Calculated minimum direct gap and electron affinity for films with (100) faces

For 12 films with (100) faces, minimum direct gap and electron affinity were calculated with r2SCAN, using VASP. The results are collected below. The crystal structures had been relaxed with PBEsol before these calculations.

| crystal | crystal structure | film | minimum direct gap (eV) | electron affinity (eV) |
|---|---|---|---|---|
| SiO2(100) | Pna2_1 | 5.1 Å | 6.37 | 2.44 |
| AlH3(100) | Pnnm | 8.1 Å | 3.54 | 2.66 |
| ZrTiO4(100) | Pmn2_1 | 7.8 Å | 4.34 | 3.34 |
| ZnCd4Se2S3(100) | Imm2 | 4.1 Å | 2.56 | 3.59 |
| NaBiS2(100) | Fdd2 | 9.9 Å | 1.15 | 3.81 |
| Pb2SeS(100) | P4/nmm | 6.4 Å | 1.18 | 3.86 |
| Sn2SeS(100) | Pmn2_1 | 4.1 Å | 1.27 | 3.93 |
| Cd2HgSe2S(100) | Imm2 | 4.3 Å | 1.84 | 4.00 |
| Te2Se(100) | C2 | 7.2 Å | 1.00 | 4.01 |
| Cd5TeSe2S2(100) | Imm2 | 8.6 Å | 1.96 | 4.03 |
| In2Te5(100) | I4/m | 12.0 Å | 1.31 | 4.39 |
| TeSe5(100) | C2 | 21.1 Å | 0.72 | 5.06 |

No crystal in the table exceeds the electron affinity of TeSe5(100), 5.06 eV, and none falls below that of SiO2(100), 2.44 eV. Crystals with larger electron affinities mostly have smaller minimum direct gaps. Cd5TeSe2S2(100) and NaBiS2(100) go against this. Cd5TeSe2S2(100) has the larger electron affinity (4.03 eV against 3.81 eV), yet its minimum direct gap, 1.96 eV, is larger than that of NaBiS2(100), 1.15 eV. Splitting the table by whether the crystals contain tellurium gives a mean electron affinity of 4.37 eV for those 4 and 3.45 eV for the others.